Calculated defect formation energy and density of states near the Fermi level of point defects in crystals that contain tungsten

For 8 point defects in crystals that contain tungsten, defect formation energy and density of states near the Fermi level were calculated with PBE+D3(BJ), using the unnamed code.

```
crystal     crystal structure                                                                      defect  defect formation energy (eV)  DOS within 0.4 eV of the Fermi level (states/eV per atom)
Nb2W2Se3S5               P3m1                            S-on-Se antisite (site 2 of 3), cell of 48 atoms                        -0.590                                                      0.367
VWS4                     Amm2  V-on-W antisite, −3% biaxial strain in the (10-10) plane, cell of 24 atoms                        -0.088                                                      0.427
VWMo2S8                    Cm                            W-on-Mo antisite (site 1 of 2), cell of 24 atoms                         0.136                                                      0.239
W2Te3Se                    Pm                                            H interstitial, cell of 25 atoms                         0.588                                                      0.319
W3MoTe4S4                  Pm                                            H interstitial, cell of 25 atoms                         0.734                                                      0.306
ReW2MoS8                 Pmm2                                           Mo interstitial, cell of 25 atoms                         1.756                                                      0.309
W2Mo2Te7Se                 Pm                  Te-on-W antisite (next to 2 Mo and 6 Te), cell of 24 atoms                         2.073                                                      0.382
TaWS4                   P-3m1                                           S-on-W antisite, cell of 48 atoms                         5.912                                                      0.413
```

No clear trend links the density of states near the Fermi level to the defect formation energy in these crystals. The highest density of states near the Fermi level belongs to the V-on-W antisite in VWS4 (0.427 states/eV per atom), the lowest to the W-on-Mo antisite in VWMo2S8 (0.239 states/eV per atom). Mean density of states near the Fermi level: 0.309 states/eV per atom for the 4 crystals that contain molybdenum, 0.382 states/eV per atom for the rest.

Energies are given for neutral defects, taking the pure elements as the source and sink of atoms.